### Table of change in volume per atom and distance to the site's neighbours for vanadium-doped crystals that contain oxygen

For 16 vanadium-doped crystals that contain oxygen, the change in volume per atom and distance to the site's neighbours were calculated with MACE-MPA-0 using MACE, and the results are given below.

| crystal | crystal structure | defect | change in volume (%) | mean distance to neighbours (Å) |
|---|---|---|---|---|
| W3MoO12 | P4mm | V-doped, cell of 32 atoms | −0.91 | 1.860 |
| GeO2 | rutile | V-doped, cell of 24 atoms | 1.21 | 1.944 |
| HfZn2GeO6 | R3 | V-doped, cell of 40 atoms | 0.84 | 1.989 |
| Ni3TeO6 | R3 | V-doped, cell of 40 atoms | −2.07 | 1.922 |
| BPO4 | I-4 | V-doped, cell of 30 atoms | 5.21 | 1.730 |
| RhIrO4 | Cmmm | V-doped, cell of 24 atoms | −0.24 | 1.982 |
| Na2MoO4 | spinel | V-doped, cell of 56 atoms | −1.05 | 1.755 |
| SiGeO4 | Pnc2 | V-doped, cell of 24 atoms | 1.02 | 1.942 |
| HfTi3O8 | C222 | V-doped, cell of 36 atoms | −0.05 | 1.968 |
| MgMoO4 | C2/m | V-doped, cell of 24 atoms | −2.44 | 1.753 |
| Ba2TiSnO6 | Pmm2 | V-doped, cell of 40 atoms | 0.66 | 1.888 |
| IrRu3O8 | Cmmm | V-doped, cell of 24 atoms | −0.33 | 1.996 |
| Zr2HfSiO8 | Cmmm | V-doped, cell of 48 atoms | −1.11 | 2.014 |
| Ti2CdSnO6 | R3 | V-doped, cell of 40 atoms | −3.99 | 2.213 |
| Li2TiWO6 | R3 | V-doped, cell of 40 atoms | −0.98 | 1.941 |
| TiO2 | Pnma | V-doped, cell of 24 atoms | −0.38 | 1.887 |

At 5.21 %, the change in volume per atom of V-doped BPO4 is the largest in the table. The smallest is that of V-doped Ti2CdSnO6, at −3.99 %. Here the change in volume per atom shows no consistent relation to the distance to the site's neighbours.